For 9 gallium-doped crystals I computed substitution energy and distance to the site's neighbours at the LDA level in VASP. The table gives the values.

| crystal | crystal structure | defect | substitution energy (eV) | mean distance to neighbours (Å) |
|---|---|---|---|---|
| MgZn2CdO4 | Pm | Ga-doped, cell of 32 atoms | -1.80 | 1.87 |
| LiInTeO | Pmm2 | Ga-doped, cell of 32 atoms | -0.52 | 1.87 |
| PdPtSi2 | Pmn2_1 | Ga-doped, cell of 32 atoms | -0.34 | 2.62 |
| ZrHf2TiSi8 | Pm | Ga-doped, cell of 24 atoms | 0.08 | 2.68 |
| Al3AsP2 | Imm2 | Ga-doped, cell of 30 atoms | 0.39 | 2.37 |
| Ge3N4 | Fd-3m | Ga-doped, cell of 28 atoms | 0.78 | 1.93 |
| ZnCd3S4 | P3m1 | Ga-doped, −2.4% biaxial strain in the (0001) plane, cell of 32 atoms | 1.21 | 2.36 |
| GeO2 | P4_2/mnm | Ga-doped, cell of 24 atoms | 1.35 | 1.94 |
| InAlN2 | P3m1 | Ga-doped, cell of 36 atoms | 1.72 | 1.99 |

I separated the 3 crystals that contain oxygen from the rest. Their mean distance to the site's neighbours is 1.89 Å, that of the rest 2.33 Å. I see no clear relation between the substitution energy and the distance to the site's neighbours in this table. Defect energies are for neutral defects, with atoms exchanged with the pure elements.